We run VASP with r2SCAN on 14 point defects in crystals that contain aluminium and report their calculated maximum gap near the Fermi level and distance to the site's neighbours in the table.

```
crystal,crystal structure,defect,max. gap near the Fermi level (eV),mean distance to neighbours (Å)
AlBN2,R3m,"Ga-doped, cell of 28 atoms",3.745,1.87
Al2In3As5,Imm2,"Sn-doped, cell of 30 atoms",0.616,2.68
Al2BP3,P3m1,"Cd-doped, cell of 24 atoms",0.841,2.47
Al3Ga3SbAs3P2,P31m,"Si-doped, cell of 36 atoms",1.293,2.41
GaAlAs2,R3m,"Sn-doped, cell of 28 atoms",1.087,2.65
KAlSiO4,P31c,"In-doped, cell of 42 atoms",4.592,2.01
Al3GaSb3As,R3m,"Sn-doped, cell of 32 atoms",0.397,2.82
ZnAl2O4,spinel,12.5% Ga,4.346,1.95
InAlN2,P3m1,"Sn-doped, cell of 36 atoms",0.532,2.08
LaAlO3,Imma,12.5% Zn,4.070,2.01
AlGa5N6,P31m,16.7% C,2.620,1.96
AlBO3,R-3c,"Mn-doped, cell of 40 atoms",2.034,2.01
Al2B3N5,Cm,20% C,1.765,1.56
Al5As3P2,I-4m2,"Sn-doped, cell of 30 atoms",1.785,2.63
```

The distance to the site's neighbours reaches its maximum for Sn-doped Al3GaSb3As (2.82 Å) and its minimum for Al2B3N5 with 20% C (1.56 Å). Crystals with a larger maximum gap near the Fermi level mostly have a smaller distance to the site's neighbours. In-doped KAlSiO4 and Al2B3N5 with 20% C run against this tendency: In-doped KAlSiO4 has the larger maximum gap near the Fermi level of the two (4.592 eV against 1.765 eV), yet its distance to the site's neighbours, 2.01 Å, is larger than that of Al2B3N5 with 20% C, 1.56 Å.